Crystals of space group P4/mmm that contain antimony: computed Poisson's ratio and maximum zone-centre phonon frequency without LO shift

For 17 crystals of space group P4/mmm that contain antimony, the Poisson's ratio and maximum zone-centre phonon frequency without LO shift were obtained from MACE-MPA-0 calculations carried out in MACE, and the results are compiled below.

\begin{tabular}{lrr}
\hline
crystal & Poisson's ratio & max. phonon at Γ, no LO shift (cm⁻¹) \\
\hline
Cs2AuSbI6 & 0.299 & 106 \\
Cs2AgSbI6 & 0.289 & 119 \\
GaInSb2 & 0.330 & 121 \\
NaSb & 0.300 & 163 \\
Ba3CaSb2O & 0.386 & 364 \\
Ca2CuSbO4 & 0.324 & 411 \\
InSb2BrO4 & 0.286 & 540 \\
Ba2NbSbO6 & 0.276 & 578 \\
Cs2NbSbO6 & 0.212 & 586 \\
Ba2AlSbO6 & 0.227 & 650 \\
Ba2TaSbO6 & 0.289 & 654 \\
RbKSb2O6 & 0.200 & 687 \\
Sr2GaSbO6 & 0.242 & 728 \\
ScPb2SbO6 & 0.265 & 735 \\
SbBrO2 & 0.240 & 739 \\
K2TaSbO6 & 0.216 & 771 \\
Na2NbSbO6 & 0.245 & 827 \\
\hline
\end{tabular}

The maximum zone-centre phonon frequencies without LO shift range from 106 cm⁻¹ for Cs2AuSbI6 to 827 cm⁻¹ for Na2NbSbO6. As a general tendency, crystals whose maximum zone-centre phonon frequency without LO shift is higher have a lower Poisson's ratio. This tendency is not followed by ScPb2SbO6 and Cs2NbSbO6. Although the maximum zone-centre phonon frequency without LO shift of ScPb2SbO6 is higher (735 cm⁻¹ against 586 cm⁻¹), its Poisson's ratio of 0.265 is higher than the 0.212 of Cs2NbSbO6. The trend is also broken by Na2NbSbO6 and RbKSb2O6, since the maximum zone-centre phonon frequency without LO shift of Na2NbSbO6 (827 cm⁻¹) is higher than that of RbKSb2O6 (687 cm⁻¹), while the Poisson's ratio of Na2NbSbO6 (0.245) is higher than that of RbKSb2O6 (0.200). Averaged over the 13 crystals that contain oxygen, the maximum zone-centre phonon frequency without LO shift amounts to 636 cm⁻¹. The average over the rest of the table is 127 cm⁻¹.